**Crystals that contain oxygen: Young's modulus and maximum zone-centre phonon frequency without LO shift**

Below are calculated Young's modulus and maximum zone-centre phonon frequency without LO shift for 8 crystals that contain oxygen. The values come from PBE calculations run in the unnamed plane-wave code.

```
crystal	structure	Young's modulus (GPa)	max. phonon at Γ, no LO shift (cm⁻¹)
ZrSiO4	F-43m	56.9	1029.18
Ca4BiPO	I4mm	82.9	352.97
In3O4	Fd-3m	97.6	436.26
ZnAlTlO4	R3m	135.3	630.76
Ni3HgO4	Pm-3n	167.9	488.97
SrNbO3	cubic perovskite	209.5	578.99
NbOsO4	Cmmm	263.0	698.87
NbWO4	Cmmm	315.8	658.27
```

No systematic dependence of the Young's modulus on the maximum zone-centre phonon frequency without LO shift is apparent.